Point defects in crystals that contain lanthanum: change in volume per atom and distance to the site's neighbours

We calculated the change in volume per atom and distance to the site's neighbours of 8 point defects in crystals that contain lanthanum with CHGNet 0.3.0, using the chgnet package, and collected the results in the table.

```
crystal     crystal structure                                           defect  change in volume (%)  mean distance to neighbours (Å)
LaYO3                   P-3m1                       Sc-doped, cell of 30 atoms                  -1.1                           2.5367
LaFe2BiO6                  R3                       Ni-doped, cell of 30 atoms                  -0.8                           2.0709
LaFe4Sb12                Im-3                                         12.5% Co                  -0.3                           2.5584
LaPd2Ge2                 Fmmm  10% Al, +1.6% biaxial strain in the (110) plane                   0.1                           2.5129
La5LuO9                    Cm                                          5.56% N                   0.7                           2.4435
LaFe4P12                 Im-3                                         12.5% Ru                   1.5                           2.3714
LaAl3Pd2               P6/mmm                                         16.7% In                   3.6                           2.8656
LaSc3B4O12                R32                                           25% Ge                   5.1                           1.7806
```

There is no clear tendency between change in volume per atom and distance to the site's neighbours among these crystals.